### Films with (10-10) faces: surface energy and mean nearest-neighbour distance

This table covers 7 films with (10-10) faces. It shows surface energy and mean nearest-neighbour distance. These were computed with EAM, using LAMMPS.

| crystal | crystal structure | film | surface energy (J/m²) | mean nearest-neighbour distance (Å) |
|---|---|---|---|---|
| Ag(10-10) | P6_3/mmc | 9.9 Å | 0.66 | 2.8612 |
| Ti(10-10) | hcp | 7.6 Å | 1.36 | 2.8816 |
| W2Mo(10-10) | CdI2 type | 11.6 Å | 2.99 | 2.6896 |
| ZrTi(10-10) | P-3m1 | 5.3 Å | 1.34 | 2.9362 |
| Ni2Cu7(10-10) | P-31m | 15.0 Å | 2.43 | 2.5150 |
| ZrTi2(10-10) | P6/mmm | 4.0 Å | 1.49 | 2.7979 |
| TaW2(10-10) | CdI2 type | 11.8 Å | 2.83 | 2.7243 |

Crystals with a larger mean nearest-neighbour distance mostly have a lower surface energy. The tendency does not hold for Ti(10-10) and Ag(10-10). The mean nearest-neighbour distance is 2.8816 Å for Ti(10-10) and 2.8612 Å for Ag(10-10). The surface energy is 1.36 J/m² for Ti(10-10) and 0.66 J/m² for Ag(10-10), so higher for Ti(10-10). ZrTi(10-10) has the largest mean nearest-neighbour distance, at 2.9362 Å. Ni2Cu7(10-10) has the smallest, at 2.5150 Å.